Values of formation energy and basal-plane thermal expansion coefficient at 300 K for crystals of space group P4/nmm

The table below lists the formation energy and basal-plane thermal expansion coefficient at 300 K of 8 crystals of space group P4/nmm, calculated with PBEsol in Quantum ESPRESSO.

```
crystal  formation energy (eV/atom)  basal-plane thermal expansion coefficient at 300 K (×10⁻⁶/K)
KNaTe                         −0.98                                                            39
NaLiSe                        −1.17                                                            34
RbLiSe                        −1.20                                                            29
RbLiS                         −1.24                                                            29
LiBeSb                        −0.23                                                            16
TaSiAs                        −0.58                                                             7
TiSiSe                        −0.96                                                             7
WMo                           −0.01                                                             5
```

Values of the formation energy extend from −0.01 eV/atom in the case of WMo to −1.24 eV/atom in the case of RbLiS. In most cases, a crystal with a larger basal-plane thermal expansion coefficient at 300 K than another has the lower formation energy of the two. Compared with RbLiS, KNaTe has a larger basal-plane thermal expansion coefficient at 300 K (39 ×10⁻⁶/K versus 29 ×10⁻⁶/K) but a higher formation energy (−0.98 eV/atom versus −1.24 eV/atom), contrary to the general pattern. Separating the 3 crystals that contain selenium from the rest gives mean formation energy values of −1.11 eV/atom and −0.61 eV/atom respectively.